The table lists the maximum atomic spin moment and distance to the site's neighbours of 6 point defects in crystals that contain selenium, calculated with PBE+D3(BJ) in VASP.

| crystal | crystal structure | defect | max. spin moment of an atom (μB) | mean distance to neighbours (Å) |
|---|---|---|---|---|
| NbSeSBr2 | C2/m | Sb-doped, cell of 30 atoms | 0.315 | 2.532 |
| SnSeS | P3m1 | P-doped, cell of 36 atoms | 0.194 | 2.599 |
| V2TeSeS2 | P3m1 | 12.5% Sc | 1.018 | 2.708 |
| SiSe2 | P2_1/c | 3.12% Cl | 0.227 | 2.586 |
| PtSnSeS3 | Pm | V-doped, cell of 24 atoms | 1.282 | 2.433 |
| Mo2SeS3 | C2/m | Fe-doped, cell of 24 atoms | 1.731 | 2.362 |

The maximum atomic spin moment ranges from 0.194 μB for P-doped SnSeS to 1.731 μB for Fe-doped Mo2SeS3. Crystals with a larger maximum atomic spin moment tend to have a smaller distance to the site's neighbours. V2TeSeS2 with 12.5% Sc and SiSe2 with 3.12% Cl run against this tendency. The maximum atomic spin moment of V2TeSeS2 with 12.5% Sc is larger (1.018 μB against 0.227 μB), yet its distance to the site's neighbours is larger (2.708 Å against 2.586 Å).